## Calculated distance to the site's neighbours, change in volume per atom and density of states near the Fermi level of point defects in crystals that contain aluminium

For 11 point defects in crystals that contain aluminium, we calculated distance to the site's neighbours, change in volume per atom and density of states near the Fermi level with r2SCAN in the unnamed code. The results are in the table.

| crystal | crystal structure | defect | mean distance to neighbours (Å) | change in volume (%) | DOS within 0.4 eV of the Fermi level (states/eV per atom) |
|---|---|---|---|---|---|
| V2AlC | P6_3/mmc | P-doped, cell of 32 atoms | 2.1720 | 3.181 | 0.59 |
| V3Al2WC2 | P3m1 | Nb-doped, cell of 32 atoms | 2.1317 | 1.518 | 0.54 |
| AlCo | CsCl type | Ni-doped, cell of 32 atoms | 2.4603 | 0.320 | 0.50 |
| ScAl2 | cubic Laves | 12.5% Hf | 3.1436 | −0.756 | 0.46 |
| AlNi | CsCl type | 3.12% Ga | 2.4804 | 0.082 | 0.46 |
| Nb2AlMo2C3 | P6_3/mmc | 6.25% W | 2.0786 | −0.009 | 0.44 |
| Al12CuRu | Amm2 | Ga-doped, cell of 56 atoms | 2.8342 | 0.049 | 0.39 |
| Al | fcc | Sb-doped, cell of 36 atoms | 2.9296 | 2.097 | 0.36 |
| MnAlGe | P4/nmm | Sb-doped, cell of 24 atoms | 2.7573 | 3.444 | 0.35 |
| AlCu | C2/m | 10% Hg | 2.7574 | 2.501 | 0.21 |
| TaNbAl6 | Cmmm | Zr-doped, −0.75% biaxial strain in the (010) plane, cell of 32 atoms | 2.8350 | 0.728 | 0.17 |

In change in volume per atom, ScAl2 with 12.5% Hf sits at the bottom with −0.756 %. Sb-doped MnAlGe sits at the top with 3.444 %. We see no clear link between the density of states near the Fermi level and the change in volume per atom here.